Results for crystals that contain hafnium: band gap and density

Calculations with r2SCAN, carried out in the unnamed plane-wave code, gave the band gap and density of 8 crystals that contain hafnium shown in the table.

```
crystal,structure,band gap (eV),density (g/cm³)
HfH3,P6_3/mmc,0.00,9.705
Hf2S,P6_3/mmc,0.00,11.113
HfSn3,Cu3Au type,0.00,9.310
HfO2,I4/m,4.35,8.195
HfO2,P4_2/mnm,4.53,9.272
HfSiO4,C2/m,4.81,6.722
HfO2,I4_1/amd,5.03,8.315
HfTl2F6,Fm-3m,5.28,6.978
```

- Of the crystals in the table, Hf2S had the highest density (11.113 g/cm³) and HfSiO4 the lowest density (6.722 g/cm³).
- When the crystals were compared pairwise, the one with the higher density usually had the smaller band gap.
- Compared with HfO2 (I4/m), HfO2 (P4_2/mnm) had a higher density (9.272 g/cm³ against 8.195 g/cm³) but a larger band gap (4.53 eV against 4.35 eV), contrary to the trend.
- For HfSn3 and HfO2 (P4_2/mnm), the density was almost equal, 9.310 g/cm³ versus 9.272 g/cm³, while the band gap was 0.00 eV for HfSn3 and 4.53 eV for HfO2 (P4_2/mnm).